**Computed density and formation energy of crystals of space group Pmm2**

The table below lists the density and formation energy of 14 crystals of space group Pmm2, calculated with r2SCAN+rVV10 in VASP 6.6.1. Note that the mean atomic mass column comes from the chemical formula, not from the calculations.

| crystal | mean atomic mass (u) | density (g/cm³) | formation energy (eV/atom) |
|---|---|---|---|
| Zr2TaNbN4 | 64.04 | 9.40 | -1.67 |
| TaW2MoTe8 | 138.78 | 8.81 | -0.21 |
| TaW2MoSe8 | 106.36 | 8.39 | -0.71 |
| NbW2MoSe8 | 99.03 | 7.81 | -0.73 |
| TaW2MoS8 | 75.09 | 6.78 | -1.06 |
| Sr2TaBiO6 | 66.12 | 6.64 | -2.69 |
| NbReWMoS8 | 67.95 | 6.24 | -0.95 |
| SiGe3O8 | 31.16 | 5.77 | -2.18 |
| ReMo3S8 | 60.88 | 5.62 | -0.90 |
| Nb2ReMoS8 | 60.37 | 5.40 | -1.02 |
| Nb2WMoS8 | 60.17 | 5.38 | -1.13 |
| Cr2SeI2O | 75.46 | 5.15 | -0.97 |
| YSc2AlN4 | 32.73 | 4.69 | -1.85 |
| Si7C9 | 19.04 | 2.39 | 0.80 |

On the whole, the mean atomic mass follows the density: where the density is higher, the mean atomic mass is usually higher too. This does not hold for Zr2TaNbN4 and Cr2SeI2O. Although the density of Zr2TaNbN4 is higher (9.40 g/cm³ compared with 5.15 g/cm³), its mean atomic mass is lower (64.04 u compared with 75.46 u).

For Cr2SeI2O, the higher mean atomic mass is outweighed by a larger volume per atom, 24.35 Å³ as opposed to 11.31 Å³ for Zr2TaNbN4. As density is mean atomic mass over volume per atom, this accounts for Cr2SeI2O being the less dense crystal. A comparison of SiGe3O8 with Nb2ReMoS8 also runs against the trend. With 5.77 g/cm³ against 5.40 g/cm³, SiGe3O8 has the higher density, but its mean atomic mass of 31.16 u is lower than that of Nb2ReMoS8, which is 60.37 u. The density of Nb2ReMoS8 is lower than that of SiGe3O8 despite its heavier atoms, because those atoms take up more room: a volume per atom of 18.56 Å³ against 8.98 Å³. Density is the mean atomic mass divided by the volume per atom, and here the difference in volume outweighs the difference in mass. Going down the group in the series TaW2MoS8 6.78 g/cm³, TaW2MoSe8 8.39 g/cm³, TaW2MoTe8 8.81 g/cm³, the density increases at every step.